This table contains lattice parameter c and density of 10 crystals of space group P-62m that contain platinum. The values come from r2SCAN calculations run in VASP 6.6.1. Mean atomic mass is given for reference and is fixed by the formula of each crystal.

```
crystal,c (Å),mean atomic mass (u),density (g/cm³)
LuInPt,3.7751,161.6,12.88
Pt2Ge,3.5657,154.3,16.53
Pt2Si,3.6150,139.4,15.86
LaGaPt,4.1778,134.6,10.31
YInPt,3.8613,132.9,10.17
YGaPt,3.7649,117.9,10.02
Pd3Pt3Si2Ge,3.7089,114.8,12.85
YAlPt,4.1223,103.7,8.76
YMgPt,4.1024,102.8,8.05
Ti3Pt3Si2Ge,3.8160,95.3,10.42
```

Of all entries, LaGaPt shows the largest lattice parameter c (4.1778 Å) and Pt2Ge the smallest (3.5657 Å). A larger lattice parameter c mostly goes with a lower density in this table. LaGaPt and YGaPt do not follow this tendency. LaGaPt has the larger lattice parameter c (4.1778 Å against 3.7649 Å), but its density is higher (10.31 g/cm³ against 10.02 g/cm³). The series YAlPt 4.1223 Å, YGaPt 3.7649 Å, YInPt 3.8613 Å shows no steady trend in lattice parameter c, although only one element changes down its group.